Below are 13 crystals that contain arsenic. Their formation energy and density were calculated with rev-vdW-DF2. The program was VASP 6.6.1. Note the difference between the columns. The mean atomic mass follows from the formula, not from the calculations.

| crystal | structure | formation energy (eV/atom) | density (g/cm³) | mean atomic mass (u) |
|---|---|---|---|---|
| Al3B2AsN6 | P3m1 | −0.749 | 3.80 | 21.8 |
| GeAs2CS5 | P3m1 | 0.319 | 3.99 | 43.9 |
| CoAs2PCl2 | C2 | −0.215 | 4.00 | 51.8 |
| SiAs2C | Pmn2_1 | 0.553 | 4.54 | 47.5 |
| CdSiAsF | P3m1 | −0.488 | 4.75 | 58.6 |
| AlCoAs2O6 | Pmm2 | −1.444 | 4.77 | 33.2 |
| AlGa5As6 | P3m1 | −0.343 | 4.90 | 68.8 |
| SiAsI | P3m1 | −0.052 | 4.99 | 76.6 |
| Pb3As4P2I4 | P3m1 | 0.101 | 5.36 | 114.7 |
| YbGeAsCl | R3m | −1.245 | 5.86 | 89.0 |
| RhAsSe3 | C2/m | −0.274 | 6.10 | 82.9 |
| Sb4As2Te3Se | Cm | −0.068 | 6.29 | 109.9 |
| Pt2AsPSe6 | Cm | −0.115 | 7.10 | 97.0 |

SiAs2C has the highest formation energy, with 0.553 eV/atom. AlCoAs2O6 has the lowest, with −1.444 eV/atom. For these crystals, knowing the formation energy does not help to guess the mean atomic mass. Split the table into two groups. The 3 crystals that contain aluminium have a mean formation energy of −0.845 eV/atom. The rest have a mean of −0.148 eV/atom.